We calculate the mean nearest-neighbour distance and formation energy of 17 crystals that contain titanium with PBEsol, using VASP 6.6.1, and collect the results in the table below.

```
crystal               structure  mean nearest-neighbour distance (Å)  formation energy (eV/atom)
Sr4ZrHf2TiO12              P4/m                                2.131                     -3.4162
BaTiO3                     P4mm                                2.089                     -3.2201
LaTi2TaO8                 I-4m2                                1.881                     -3.0596
Hf2TiGeO8                  P2/m                                1.957                     -3.0027
Sr2TiSnO6                  Amm2                                2.087                     -2.7881
ScTi3O4                    Cmmm                                2.129                     -2.6236
BaTiS3         cubic perovskite                                2.580                     -1.6877
TiSnO                      P3m1                                2.310                     -1.5685
HfTi3S8                    C2/m                                2.380                     -1.2981
TiV2MoN4                   P3m1                                2.076                     -1.2307
ZrTiS4                    P-4m2                                2.472                     -1.1926
Ti6GaSiB                    P-6                                2.479                     -0.5863
ZrTiWSi6                     P2                                2.551                     -0.5728
ZrTi2TaSi4                 Pmmm                                2.594                     -0.5107
TiIrGe2                  Pmn2_1                                2.509                     -0.4677
Ti2Ru              antifluorite                                2.571                     -0.0721
Ti3W4                      I4mm                                2.647                      0.2189
```

The formation energy ranges from -3.4162 eV/atom for Sr4ZrHf2TiO12 up to 0.2189 eV/atom for Ti3W4. You can see a tendency for the formation energy to be higher where the mean nearest-neighbour distance is larger. Compare Sr4ZrHf2TiO12 and TiV2MoN4: the mean nearest-neighbour distance is 2.131 Å for Sr4ZrHf2TiO12 and 2.076 Å for TiV2MoN4, while the formation energy is -3.4162 eV/atom and -1.2307 eV/atom. So Sr4ZrHf2TiO12 has the larger mean nearest-neighbour distance but a lower formation energy. Compare BaTiS3 and ZrTiS4 as well. Of the two, BaTiS3 shows the larger mean nearest-neighbour distance, 2.580 Å against 2.472 Å, and still its formation energy of -1.6877 eV/atom is lower than the -1.1926 eV/atom of ZrTiS4.